We calculated the mean nearest-neighbour distance, density and minimum direct gap of 16 crystals that contain tungsten with PBE+D3(BJ), using GPAW 26.7.0, and collect the results here. These calculations do not settle whether each crystal can be made. A few of them have so far been described only on paper.

<table>
<tr><th>crystal</th><th>mean nearest-neighbour distance (Å)</th><th>density (g/cm³)</th><th>minimum direct gap (eV)</th></tr>
<tr><td>WS3 (P4/ncc)</td><td>2.20</td><td>4.969</td><td>0.87</td></tr>
<tr><td>Cu2WSe2S2 (Cmm2)</td><td>2.30</td><td>5.717</td><td>1.49</td></tr>
<tr><td>WMo3S8 (Cm)</td><td>2.40</td><td>5.854</td><td>1.42</td></tr>
<tr><td>W3MoS8 (Pmm2)</td><td>2.40</td><td>7.202</td><td>1.42</td></tr>
<tr><td>WS2 (R3m)</td><td>2.41</td><td>7.910</td><td>1.93</td></tr>
<tr><td>W2SeS3 (P2/m)</td><td>2.43</td><td>8.346</td><td>1.33</td></tr>
<tr><td>W3MoSe2S6 (P3m1)</td><td>2.43</td><td>7.704</td><td>1.11</td></tr>
<tr><td>WMo3Se4S4 (R3m)</td><td>2.44</td><td>6.915</td><td>1.39</td></tr>
<tr><td>W2TeS3 (Pmc2_1)</td><td>2.46</td><td>8.536</td><td>1.22</td></tr>
<tr><td>W2Mo2Se7S (Pm)</td><td>2.50</td><td>8.143</td><td>1.08</td></tr>
<tr><td>WMo3Se7S (P3m1)</td><td>2.51</td><td>7.542</td><td>0.93</td></tr>
<tr><td>W2Mo2Te5S3 (Pm)</td><td>2.53</td><td>8.188</td><td>0.90</td></tr>
<tr><td>WMoTe2SeS (Pmn2_1)</td><td>2.55</td><td>8.385</td><td>0.73</td></tr>
<tr><td>W3MoTe2Se6 (Pm)</td><td>2.57</td><td>8.847</td><td>0.93</td></tr>
<tr><td>WMoTe2Se2 (P3m1)</td><td>2.60</td><td>8.790</td><td>1.17</td></tr>
<tr><td>WTeSe (R3m)</td><td>2.60</td><td>9.845</td><td>1.44</td></tr>
</table>

There is a tendency for the density and the mean nearest-neighbour distance to rise together, so a higher density usually comes with a larger mean nearest-neighbour distance. Compare W2SeS3 and WMo3Se7S. The density is higher for W2SeS3 (8.346 g/cm³ against 7.542 g/cm³), but the mean nearest-neighbour distance of W2SeS3 is smaller (2.43 Å against 2.51 Å), contrary to the trend.